# Values of maximum zone-centre phonon frequency without LO shift, minimum optical phonon frequency and mean nearest-neighbour distance in crystals with the half-Heusler structure

For 15 crystals with the half-Heusler structure I have put together the maximum zone-centre phonon frequency without LO shift, minimum optical phonon frequency and mean nearest-neighbour distance below. None of these numbers are measured. They come from SevenNet-l3i5 calculations run in SevenNet 0.13.0.

| crystal | max. phonon at Γ, no LO shift (cm⁻¹) | min. optical phonon at Γ (cm⁻¹) | mean nearest-neighbour distance (Å) |
|---|---|---|---|
| HfRuSi | 253.3 | 84.72 | 2.6095 |
| RuMoSi | 318.6 | 207.53 | 2.5023 |
| ThPdSn | 130.9 | 92.62 | 2.9466 |
| TiNiGe | 284.7 | 234.08 | 2.4359 |
| HfNiSi | 276.9 | 211.27 | 2.5161 |
| RuSiGe | 271.8 | 169.12 | 2.5101 |
| TiCoSi | 315.5 | 265.41 | 2.4007 |
| NbCoSi | 289.9 | 216.55 | 2.4529 |
| TiAlCo | 345.1 | 114.38 | 2.5412 |
| CoMoSi | 375.6 | 238.77 | 2.4141 |
| NiMoSi | 412.1 | 231.94 | 2.4238 |
| MnAuSi | 122.8 | 85.45 | 2.6239 |
| NiRuSi | 311.5 | 233.64 | 2.3697 |
| AlCoRu | 342.3 | 177.37 | 2.4692 |
| MnCoTe | 235.0 | 169.37 | 2.5395 |

The mean nearest-neighbour distance ranges from 2.3697 Å for NiRuSi up to 2.9466 Å for ThPdSn. The minimum optical phonon frequency and the mean nearest-neighbour distance mostly move in opposite directions here, with a higher minimum optical phonon frequency usually meaning a smaller mean nearest-neighbour distance.

An example that does not fit is ThPdSn, whose minimum optical phonon frequency of 92.62 cm⁻¹ is higher than the 84.72 cm⁻¹ of HfRuSi, while its mean nearest-neighbour distance, at 2.9466 Å, is larger than the 2.6095 Å of HfRuSi. A further case is HfNiSi compared with AlCoRu. Its minimum optical phonon frequency is higher, 211.27 cm⁻¹ rather than 177.37 cm⁻¹, while its mean nearest-neighbour distance is larger, 2.5161 Å rather than 2.4692 Å.